# Crystals of space group P-6m2 that contain antimony: density, formation energy and minimum direct gap

For this report I calculated the density, formation energy and minimum direct gap of 6 crystals of space group P-6m2 that contain antimony, using r2SCAN in the unnamed code, and the results are gathered in the table below.

| crystal | density (g/cm³) | formation energy (eV/atom) | minimum direct gap (eV) |
|---|---|---|---|
| BaSb | 4.92 | −1.206 | 1.1 |
| K2ZnCdSb2 | 4.17 | −0.494 | 0.2 |
| La2BeSb2S | 4.47 | −0.871 | 0.8 |
| La2BeSb2Te | 4.67 | −0.828 | 1.2 |
| La2BeSb2Se | 4.64 | −0.879 | 1.0 |
| Na6BiSb | 3.25 | −0.538 | 0.6 |

The data suggest that the density tends to increase with the minimum direct gap, even if not every crystal follows this. La2BeSb2Te and BaSb are a case where the tendency fails, since La2BeSb2Te has the larger minimum direct gap (1.2 eV compared with 1.1 eV) but a density that is lower (4.67 g/cm³ compared with 4.92 g/cm³). The series La2BeSb2S 4.47 g/cm³, La2BeSb2Se 4.64 g/cm³, La2BeSb2Te 4.67 g/cm³ replaces one element by the next one down the same group, and the density increases every time. The density ranges from 3.25 g/cm³ for Na6BiSb up to 4.92 g/cm³ for BaSb.